Calculations with SCAN in VASP 6.6.1 provided the band gaps of 11 crystals of space group P-4m2 that contain oxygen, which are listed in the table below. The crystal structures used in these calculations had previously been relaxed with PBEsol. The column with the mean atomic mass is derived from the formula and not from any calculation.

| crystal | mean atomic mass (u) | band gap (eV) |
|---|---|---|
| HfTiO4 | 48.39 | 2.738 |
| ZrGeO4 | 37.98 | 1.499 |
| ScNbO4 | 33.64 | 2.249 |
| LaNbO4 | 49.30 | 1.770 |
| Ti3NbO8 | 30.37 | 0.000 |
| YTaO4 | 55.64 | 2.775 |
| Zr2HfNbO8 | 48.49 | 0.000 |
| Hf3NbO8 | 63.03 | 0.000 |
| YNbO4 | 40.97 | 2.084 |
| Zr3TiO8 | 37.46 | 2.689 |
| MgCuO2 | 29.96 | 0.369 |

Here the mean atomic mass varies without clear regard to the band gap. When one element is exchanged for the next member further down its group, as in ScNbO4 2.249 eV, YNbO4 2.084 eV, LaNbO4 1.770 eV, the band gap drops each time.